**Calculated values of net spin moment per atom and degree of spin polarisation near the Fermi level for a set of crystals that contain nickel**

This table collects 10 crystals that contain nickel. Their net spin moment per atom and degree of spin polarisation near the Fermi level were calculated with FLEUR MaX-R8.1 at the PBEsol level. Mean atomic masses are taken from the formulas and are not part of the calculated output.

| crystal | structure | net moment per atom (μB) | mean atomic mass (u) | degree of spin polarisation (%) |
|---|---|---|---|---|
| Mn3Ni5 | Im-3m | 1.720 | 57 | 40.57 |
| Co6NiPd | Pmm2 | 1.379 | 65 | 68.32 |
| MnCo2Ni4Pt | Pmm2 | 1.006 | 75 | 20.32 |
| FeNi6Pt | Fm-3m | 0.866 | 75 | 68.14 |
| CoNi6Pt | Pmm2 | 0.752 | 76 | 74.59 |
| Co4NiRu5 | P4/mmm | 0.624 | 80 | 39.55 |
| Ni2AgRh | P3m1 | 0.472 | 82 | 66.21 |
| Ni3Ag2 | R-3m | 0.335 | 78 | 69.22 |
| Ni2Cu | I4/mmm | 0.314 | 60 | 59.71 |
| CoNi2Ir3Si3 | I-4m2 | 0.155 | 93 | 27.37 |

The highest degree of spin polarisation near the Fermi level in this set belongs to CoNi6Pt (74.59 %). The lowest belongs to MnCo2Ni4Pt (20.32 %). We see no clear connection between degree of spin polarisation near the Fermi level and mean atomic mass across these crystals.